## Calculated defect formation energy and maximum gap near the Fermi level of point defects in crystals that contain gallium

For 19 point defects in crystals that contain gallium, the defect formation energy and maximum gap near the Fermi level given here were obtained from PBEsol calculations carried out with VASP 6.6.1.

\begin{tabular}{lrrrr}
\hline
crystal & crystal structure & defect & defect formation energy (eV) & max. gap near the Fermi level (eV) \\
\hline
Al5GaN6 & P3m1 & Al vacancy (site 4 of 5), cell of 47 atoms & 9.4 & 1.925 \\
Sc2AlGaN4 & I-4 & Sc vacancy (site 2 of 2), cell of 31 atoms & 9.2 & 1.557 \\
Al7GaN8 & Cm & N vacancy (site 5 of 8), cell of 31 atoms & 5.9 & 2.691 \\
Sr2TaGaO6 & I4/m & O vacancy (6-fold site), cell of 29 atoms & 5.8 & 2.170 \\
AlGaIn2O6 & P-6m2 & Ga interstitial, cell of 31 atoms & 4.6 & 1.002 \\
Ga5InN6 & Cm & N vacancy (site 2 of 6), cell of 35 atoms & 3.8 & 1.637 \\
AlGa3P4 & Pmm2 & Ga interstitial, cell of 33 atoms & 3.4 & 1.036 \\
AlGa2InO6 & Cm & O vacancy (site 2 of 6), cell of 29 atoms & 3.0 & 2.272 \\
Ga2CuAgO4 & P-6m2 & Ga interstitial, cell of 33 atoms & 2.6 & 0.376 \\
MgGa2GeN4 & Pmm2 & Mg-on-Ge antisite, cell of 32 atoms & 1.8 & 1.731 \\
GaBP2 & R3m & P-on-B antisite, cell of 28 atoms & 1.3 & 0.379 \\
BaLi3GaTe4 & P-43m & Li vacancy, cell of 35 atoms & 1.0 & 0.836 \\
Al3Ga2InAs2P4 & P1 & In-on-Al antisite (site 3 of 3), cell of 36 atoms & 0.7 & 1.289 \\
CsGaTe2 & C2/c & Li interstitial, cell of 33 atoms & 0.0 & 1.242 \\
Al4GaSb5 & R3m & Ga-on-Al antisite (site 2 of 4), cell of 40 atoms & 0.0 & 0.590 \\
AlGaIn4P6 & Cm & Ga-on-In antisite (site 2 of 4), cell of 36 atoms & -0.3 & 0.973 \\
GaIn2P3 & I-4m2 & Ga-on-In antisite, −1\% biaxial strain in the (001) plane, cell of 30 atoms & -0.4 & 0.784 \\
Ga4In2AsP5 & Pm & Ga-on-In antisite (next to 2 As and 2 P), cell of 24 atoms & -0.5 & 0.804 \\
Ga3SbAsP & Imm2 & P-on-Sb antisite, cell of 30 atoms & -0.7 & 0.337 \\
\hline
\end{tabular}

The defect formation energy is highest for the Al vacancy in Al5GaN6, at 9.4 eV, and lowest for the P-on-Sb antisite in Ga3SbAsP, at -0.7 eV. There is a general tendency for the defect formation energy to be higher in crystals whose maximum gap near the Fermi level is larger. The tendency does not hold for every pair. The Ga-on-In antisite in AlGaIn4P6 has the larger maximum gap near the Fermi level (0.973 eV against 0.376 eV for the Ga interstitial in Ga2CuAgO4), yet its defect formation energy of -0.3 eV is lower than that of the Ga interstitial in Ga2CuAgO4, at 2.6 eV. Only neutral defects are treated, and the energies assume that atoms are exchanged with the pure elements.